Calculated band gaps for crystals of three elements

The band gaps below were calculated for 12 crystals of three elements with LDA, using VASP. The geometries used here were relaxed with HSE06+D3 beforehand. The mean atomic mass follows from the formula alone and was not calculated.

```json
[
  {"crystal": "Al2Si4O11 (P-1)", "mean atomic mass (u)": 20.13, "band gap (eV)": 4.20},
  {"crystal": "CaCl2O4 (Ccce)", "mean atomic mass (u)": 25.00, "band gap (eV)": 2.61},
  {"crystal": "ZrHf3Se12 (Cm)", "mean atomic mass (u)": 98.40, "band gap (eV)": 0.29},
  {"crystal": "FeC5O5 (C2/c)", "mean atomic mass (u)": 17.81, "band gap (eV)": 3.60},
  {"crystal": "Sn4TeS7 (P3m1)", "mean atomic mass (u)": 68.91, "band gap (eV)": 0.71},
  {"crystal": "ZrHfSe6 (P-1)", "mean atomic mass (u)": 92.94, "band gap (eV)": 0.31},
  {"crystal": "NbBr2O (C2)", "mean atomic mass (u)": 67.18, "band gap (eV)": 0.81},
  {"crystal": "InGeTe3 (R-3)", "mean atomic mass (u)": 114.05, "band gap (eV)": 0.42},
  {"crystal": "H4C8N (P-1)", "mean atomic mass (u)": 8.78, "band gap (eV)": 1.49},
  {"crystal": "TeH6C8 (P2_1)", "mean atomic mass (u)": 15.32, "band gap (eV)": 1.99},
  {"crystal": "H6C8O (P2_1)", "mean atomic mass (u)": 7.88, "band gap (eV)": 2.82},
  {"crystal": "CdH6C2 (P2_1/c)", "mean atomic mass (u)": 15.83, "band gap (eV)": 3.63}
]
```

The largest band gap belongs to Al2Si4O11 at 4.20 eV, the smallest band gap to ZrHf3Se12 at 0.29 eV. A higher mean atomic mass tends to go with a smaller band gap. Compare Al2Si4O11 and H4C8N: the mean atomic mass of Al2Si4O11 is higher (20.13 u against 8.78 u), but its band gap is larger (4.20 eV against 1.49 eV).